**Crystals that contain hafnium: band gaps**

The workflow computed band gaps for 11 crystals that contain hafnium. It used HSE06@PBE as the method and GPAW as the program. The results are collected in the following table. Structure relaxation was done in a separate step with PBE. The column for mean atomic mass does not come from the calculations. It is derived from the formula of each crystal.

```
crystal              band gap (eV)  mean atomic mass (u)
Zr2HfO6 (C2)                 6.086                 50.77
LiLaZrHfO6 (I-4)             5.772                 51.16
ZrHf3O8 (Cmmm)               5.651                 62.89
HfSiSnO6 (P2)                5.116                 46.81
KHf2BiO6 (Amm2)              5.080                 70.11
LiHf2BiO6 (C2/m)             4.305                 66.89
HfCdO3 (C2/m)                3.864                 67.78
HfSnPb2O6 (I4/m)             3.452                 80.76
HfSn2Pb3O9 (P4/mmm)          3.123                 78.77
Cs4HfSnI12 (R-3m)            1.342                130.65
HfSnS4 (Imma)                1.080                 70.91
```

As a rule, the band gap is smaller in crystals whose mean atomic mass is higher. LiLaZrHfO6 and HfSiSnO6 are an example of an exception. Although the mean atomic mass of LiLaZrHfO6 is higher, at 51.16 u against 46.81 u, its band gap is larger, at 5.772 eV against 5.116 eV. Another exception is HfSnPb2O6 compared with HfSnS4. HfSnPb2O6 has the higher mean atomic mass, at 80.76 u against 70.91 u. Its band gap is nonetheless larger, at 3.452 eV against 1.080 eV.